Calculations with LDA in CP2K provide the change in volume per atom, distance to the site's neighbours and substitution energy of the 12 aluminium-doped crystals compiled below.

```
crystal     crystal structure                                                                defect  change in volume (%)  mean distance to neighbours (Å)  substitution energy (eV)
SnC7                    P-43m                                            Al-doped, cell of 32 atoms                -2.961                           1.8070                      -3.7
PbO2                     Pnma                                            Al-doped, cell of 24 atoms                -2.393                           2.0720                      -2.9
Cd2HgS3                  Imm2  Al-doped, −0.75% biaxial strain in the (001) plane, cell of 30 atoms                -0.600                           2.2737                      -0.8
Cd4Hg2SeS5               P3m1                                            Al-doped, cell of 36 atoms                -0.583                           2.3618                      -1.3
ZnSiAsP                    Cc                                            Al-doped, cell of 32 atoms                 0.675                           2.3658                       0.1
ZnCu2GeSe4                I-4                                            Al-doped, cell of 32 atoms                 1.046                           2.4093                       0.0
Si                        R-3                                            Al-doped, cell of 32 atoms                 0.338                           2.4453                       0.6
MgCdS2                   R-3m                                            Al-doped, cell of 28 atoms                -1.098                           2.4879                      -0.6
CdHgTeSe                  R3m                                            Al-doped, cell of 28 atoms                -0.339                           2.5032                       0.2
Si2GeSn                   R3m                                            Al-doped, cell of 28 atoms                 0.570                           2.5167                       0.5
GeSb2Te4                  R3m                                            Al-doped, cell of 28 atoms                -0.614                           2.7582                      -0.4
GeBiSbTe4                 R3m                                            Al-doped, cell of 28 atoms                -0.598                           2.7670                      -0.4
```

- In most cases, the substitution energy is higher where the change in volume per atom is larger.
- Al-doped Cd4Hg2SeS5 and Al-doped GeSb2Te4 depart from this tendency. Al-doped Cd4Hg2SeS5 has the larger change in volume per atom (-0.583 % against -0.614 %), yet its substitution energy (-1.3 eV) is lower than that of Al-doped GeSb2Te4 (-0.4 eV).
- Al-doped Si has the highest substitution energy in the table (0.6 eV), and Al-doped SnC7 the lowest substitution energy (-3.7 eV).
- Separating the 3 crystals that contain silicon from the others gives mean substitution energy values of 0.4 eV and -1.1 eV, respectively.

The energies given are for neutral defects, where atoms are exchanged with the pure elements.